# Crystals that contain oxygen: minimum direct gaps

Below are minimum direct gaps of 10 crystals that contain oxygen, calculated with PBE using ABINIT. Mean atomic mass comes straight from the formula, not from the calculations.

\begin{tabular}{lrr}
\hline
crystal & mean atomic mass (u) & minimum direct gap (eV) \\
\hline
LaCuO2 (R-3m) & 58.61 & 2.510 \\
CuScO2 (R-3m) & 35.12 & 2.235 \\
SrHfO3 (P4mm) & 62.82 & 4.102 \\
VAlO4 (I-4m2) & 23.65 & 0.768 \\
Na2Hf2O5 (P4/mmm) & 53.66 & 2.582 \\
TiGeO4 (Pnc2) & 30.75 & 2.688 \\
AgBiO2 (P6\_3/mmc) & 87.21 & 1.667 \\
W2MoO9 (Cmmm) & 50.64 & 1.030 \\
In2O3 (R3m) & 55.53 & 0.754 \\
BaTiO3 (C222\_1) & 46.64 & 2.187 \\
\hline
\end{tabular}

The largest minimum direct gap belongs to SrHfO3 (4.102 eV) and the smallest to In2O3 (0.754 eV). There is no clear relation between the minimum direct gap and the mean atomic mass in this table. The minimum direct gap of VAlO4 and In2O3 is nearly the same, 0.768 eV vs 0.754 eV, while the mean atomic mass is 23.65 u vs 55.53 u.